For 9 crystals of space group P4/mmm, the net spin moments per atom below were calculated with TPSS using VASP 6.6.1. The crystal structures were relaxed beforehand with PBEsol. The mean atomic mass is not calculated but follows from the formula.

```
crystal,mean atomic mass (u),net moment per atom (μB)
FePt,125.46,0.0
Ba2TiRuO6,51.96,0.1
MgCu3O4,34.87,0.1
BaTi3O6,37.69,0.2
SrTi3O6,32.72,0.2
Sr2TiMnO6,37.40,0.3
FeNi,57.27,1.6
Fe2CoNi,57.33,2.0
Mn2FePd,68.04,2.0
```

The net spin moment per atom averages 1.4 μB among the 4 crystals that contain iron and 0.2 μB among the others. Across these crystals, mean atomic mass and net spin moment per atom vary without a clear connection.